Table of band gaps for crystals that contain hydrogen

The table lists the band gaps of 16 crystals that contain hydrogen, calculated with PBEsol in CP2K 2026.2. The crystal structures were relaxed beforehand with r2SCAN+D3(BJ). No calculation is needed for the mean atomic mass, which is determined by the formula.

| crystal | mean atomic mass (u) | band gap (eV) |
|---|---|---|
| H3C4O (P2_1/c) | 8.38 | 2.800 |
| H3C4S (P2_1/c) | 10.39 | 2.536 |
| TeH3C4 (P2_1/c) | 22.33 | 1.898 |
| PH2C8OF3 (P-1) | 13.47 | 1.427 |
| PH2C8SF3 (P-1) | 14.54 | 1.421 |
| PH2SeC8F3 (P-1) | 17.67 | 1.348 |
| H3C4S2NO (P-1) | 13.20 | 1.092 |
| PdH12C12N2Cl4 (P-1) | 13.95 | 1.084 |
| PTeH2C8F3 (P-1) | 20.91 | 1.058 |
| PtH12C12N2Cl4 (P-1) | 16.81 | 0.828 |
| H3Se2C4NO (P-1) | 21.73 | 0.647 |
| NiH12C12N2Cl4 (P-1) | 12.41 | 0.572 |
| Te2H3C4NO (P-1) | 30.57 | 0.000 |
| Au5HBr4 (I4/mmm) | 130.55 | 0.000 |
| Au5HCl4 (I4/mmm) | 112.77 | 0.000 |
| Au5HI4 (I4/mmm) | 149.35 | 0.000 |

Crystals that contain carbon, of which there are 13, have a mean band gap of 1.285 eV. The rest average 0.000 eV. There is a broad tendency for the mean atomic mass to fall as the band gap rises, with some exceptions. The tendency does not hold for TeH3C4 and NiH12C12N2Cl4. Although TeH3C4 has a larger band gap (1.898 eV, against 0.572 eV for NiH12C12N2Cl4), its mean atomic mass of 22.33 u is higher than the 12.41 u of NiH12C12N2Cl4.